Crystals of space group I4/mmm that contain copper: formation energy and volume per atom

Below are formation energy and volume per atom for 10 crystals of space group I4/mmm that contain copper, as obtained from calculations with r2SCAN in GPAW.

```
crystal   formation energy (eV/atom)  volume per atom (Å³)
V7Cu                          0.0430                 13.24
CdCu2                         0.0426                 14.31
ScCu2                        -0.2663                 14.93
BeCu2S2                       0.2333                 14.56
ScAl8Cu4                     -0.3091                 14.65
CeCu2Si2                     -0.5965                 16.23
Al2Cu                        -0.0915                 14.27
MgCu2S2                      -0.4962                 15.63
BaCu2As2                     -0.6083                 20.96
LiCu2Sb2                     -0.1000                 20.88
```

The formation energy ranges from -0.6083 eV/atom for BaCu2As2 to 0.2333 eV/atom for BeCu2S2. A larger volume per atom mostly goes with a lower formation energy in this table.

Compared with Al2Cu, BeCu2S2 has a larger volume per atom (14.56 Å³ against 14.27 Å³) but a higher formation energy (0.2333 eV/atom against -0.0915 eV/atom), contrary to the tendency. Similar volume per atom does not imply similar formation energy: BeCu2S2 (14.56 Å³, 0.2333 eV/atom) and ScAl8Cu4 (14.65 Å³, -0.3091 eV/atom) are an example.